Calculated minimum direct gap, electron affinity and ionisation energy for films that contain germanium

Each of the 12 films that contain germanium in this table has its minimum direct gap, electron affinity and ionisation energy given, calculated with PBEsol in GPAW with local orbitals. The geometries come from an earlier relaxation with r2SCAN, not from the method used for the values.

```
crystal            crystal structure             film  minimum direct gap (eV)  electron affinity (eV)  ionisation energy (eV)
Si2Ge2SnC(11-20)                P3m1            3.8 Å                      0.8                    4.25                   4.872
Ge5C(11-20)                     P3m1            3.8 Å                      0.7                    4.23                   4.637
SiGe(100)                       Ama2  5.9 Å, H-capped                      1.5                    3.11                   4.580
Ge6TeSe5(010)                     Cm           11.9 Å                      1.1                    4.05                   4.918
Ge2BiSbTe5(010)                   Cm           12.1 Å                      0.7                    3.87                   4.527
MgGeP2(110)                    I-42d            6.1 Å                      0.5                    4.73                   5.268
Sc2GeTe4(100)                  I-4m2            8.7 Å                      0.7                    4.18                   4.820
CdGeP2(110)                    I-42d            4.0 Å                      1.2                    4.37                   5.562
Si2GeSnC2(11-20)                P3m1            3.5 Å                      1.0                    4.08                   4.985
SiGeSn2(11-20)                  P3m1  8.4 Å, H-capped                      1.1                    3.43                   4.414
GeSn(10-10)                 wurtzite  7.5 Å, H-capped                      0.8                    3.52                   4.362
GeSn2Te2Se(11-20)               P3m1            6.4 Å                      0.9                    4.04                   4.734
```

The ionisation energy ranges from 4.362 eV for GeSn(10-10) up to 5.562 eV for CdGeP2(110). Crystals with a larger electron affinity mostly have a higher ionisation energy too. Compare Ge5C(11-20) and Ge6TeSe5(010). The electron affinity of Ge5C(11-20) is larger, 4.23 eV against 4.05 eV, but its ionisation energy is lower: 4.637 eV against 4.918 eV.